Calculated values of densities of states near the Fermi level are reported here for 9 crystals of four elements. They were obtained with VASP 6.6.1 at the PBE+SOC level. The structures employed here were taken from earlier relaxations performed with r2SCAN. Unlike the other columns, the mean atomic mass is obtained from the formula alone and not from the calculations.

| crystal | structure | mean atomic mass (u) | DOS within 0.2 eV of the Fermi level (states/eV per atom) |
|---|---|---|---|
| RuMoCN | P3m1 | 55.8 | 0.552 |
| TaNb3CN3 | Pmm2 | 64.2 | 0.481 |
| VRuCN | P3m1 | 44.5 | 0.527 |
| RuWCN | P3m1 | 77.7 | 0.493 |
| TiRuCN | P3m1 | 43.7 | 0.567 |
| Nb3VCN3 | Pmm2 | 48.0 | 0.552 |
| Si2GeSnC2 | Imm2 | 45.3 | 0.254 |
| HfTiSiC | R3m | 66.6 | 0.410 |
| HfWTe2Se2 | P2/m | 129.2 | 0.595 |

Within this set, the mean atomic mass shows no systematic dependence on the density of states near the Fermi level.